### Table of electron affinity, minimum direct gap, surface energy and ionisation energy for films with (11-20) faces

With PBEsol in Quantum ESPRESSO, we calculate the electron affinity, minimum direct gap, surface energy and ionisation energy of 15 films with (11-20) faces and list them below.

| crystal | crystal structure | film | electron affinity (eV) | minimum direct gap (eV) | surface energy (J/m²) | ionisation energy (eV) |
|---|---|---|---|---|---|---|
| LiAg2BrCl2(11-20) | P3m1 | 7.7 Å | 4.081 | 2.208 | 0.12 | 6.212 |
| Zn4Te2SeS(11-20) | P3m1 | 10.2 Å | 3.598 | 1.692 | 0.23 | 5.290 |
| Cd2TeSe(11-20) | R3m | 4.5 Å | 3.629 | 1.908 | 0.24 | 5.537 |
| Al2GaP2N(11-20) | P3m1 | 3.6 Å | 3.864 | 1.806 | 0.48 | 5.670 |
| In5Sb2As3(11-20) | R3m | 6.6 Å | 4.513 | 0.562 | 0.49 | 4.784 |
| In5As2P3(11-20) | R3m | 6.3 Å | 4.616 | 0.764 | 0.66 | 5.083 |
| MgZnNF(11-20) | P-6m2 | 5.3 Å | 3.211 | 1.543 | 0.71 | 4.592 |
| Mg3ZnSe4(11-20) | R-3m | 9.6 Å | 4.163 | 0.735 | 0.72 | 4.899 |
| Al2GaP3(11-20) | P3m1 | 3.9 Å | 3.860 | 2.159 | 0.78 | 5.892 |
| GaCuO2(11-20) | P6_3/mmc | 5.9 Å | 4.116 | 0.799 | 1.01 | 4.912 |
| GaAgO2(11-20) | R-3m | 4.5 Å | 4.416 | 0.912 | 1.11 | 5.328 |
| Y2ScAlO6(11-20) | P-6m2 | 7.0 Å | 1.921 | 3.231 | 1.13 | 5.151 |
| ZnGeN2(11-20) | R3m | 9.6 Å | 5.032 | 0.351 | 1.28 | 5.375 |
| AlIn3N4(11-20) | P3m1 | 8.6 Å | 4.758 | 0.624 | 1.39 | 5.377 |
| GaAlN2(11-20) | R3m | 4.7 Å | 4.013 | 1.450 | 2.26 | 5.412 |

Crystals with a larger electron affinity mostly have a smaller minimum direct gap. LiAg2BrCl2(11-20) and MgZnNF(11-20) break the tendency. The electron affinity is larger for LiAg2BrCl2(11-20) (4.081 eV, against 3.211 eV), while the minimum direct gap is larger for LiAg2BrCl2(11-20) (2.208 eV, against 1.543 eV). On average, the minimum direct gap is 0.650 eV for the 3 crystals that contain indium and 1.566 eV for the others. We find the largest minimum direct gap for Y2ScAlO6(11-20), at 3.231 eV, and the smallest minimum direct gap for ZnGeN2(11-20), at 0.351 eV. For LiAg2BrCl2(11-20) and GaCuO2(11-20), the electron affinity is almost equal at 4.081 eV and 4.116 eV, whereas the minimum direct gap comes to 2.208 eV and 0.799 eV.